We calculate the defect formation energy and maximum shift of a host atom of 13 selenium vacancies in crystals that contain selenium with PET-OMat-S+D3(BJ), using UPET, and collect the results in the table below.

| crystal | crystal structure | defect | defect formation energy (eV) | max. shift of a host atom (Å) |
|---|---|---|---|---|
| Cd3TeSeS | P3m1 | Se vacancy, −1.5% biaxial strain in the (0001) plane, cell of 23 atoms | 2.53 | 0.80 |
| HfSeS | P-3m1 | Se vacancy, cell of 23 atoms | 3.48 | 0.04 |
| ZrHf3Se3S5 | Pm | Se vacancy (site 3 of 3), cell of 35 atoms | 2.87 | 0.34 |
| Ga2SeS | – | Se vacancy, sheet, cell of 35 atoms | 2.30 | 0.36 |
| WMoSe3S | P3m1 | Se vacancy (site 2 of 3), cell of 23 atoms | 3.29 | 0.06 |
| MgCd4Se5 | R3m | Se vacancy (site 3 of 5), cell of 29 atoms | 2.64 | 0.74 |
| MoSeS | Cm | Se vacancy (site 2 of 3), cell of 26 atoms | 2.99 | 0.08 |
| ZrSnSe4 | P-3m1 | Se vacancy (site 2 of 4), cell of 35 atoms | 3.02 | 0.35 |
| Sb2Te2Se | R-3m | Se vacancy, +2% biaxial strain in the (0001) plane, cell of 34 atoms | 1.93 | 0.16 |
| Mo2TeSe3 | P3m1 | Se vacancy (site 3 of 3), cell of 23 atoms | 3.42 | 0.06 |
| W2MoSe2S4 | Cm | Se vacancy (next to 1 Mo and 2 W), cell of 26 atoms | 2.96 | 0.10 |
| WMoSe4 | P-6m2 | Se vacancy (next to 3 W), cell of 23 atoms | 3.43 | 0.06 |
| Bi2Se2O | – | Se vacancy (4-fold site), sheet, cell of 19 atoms | 1.14 | 0.63 |

Crystals with a larger maximum shift of a host atom mostly have a lower defect formation energy. A case that does not fit is the comparison of the Se vacancy in MgCd4Se5 (maximum shift of a host atom 0.74 Å, defect formation energy 2.64 eV) with the Se vacancy in Sb2Te2Se (maximum shift of a host atom 0.16 Å, defect formation energy 1.93 eV), where the larger maximum shift of a host atom is accompanied by a higher defect formation energy. The defects are neutral, and their energies refer to atoms exchanged with the pure elements.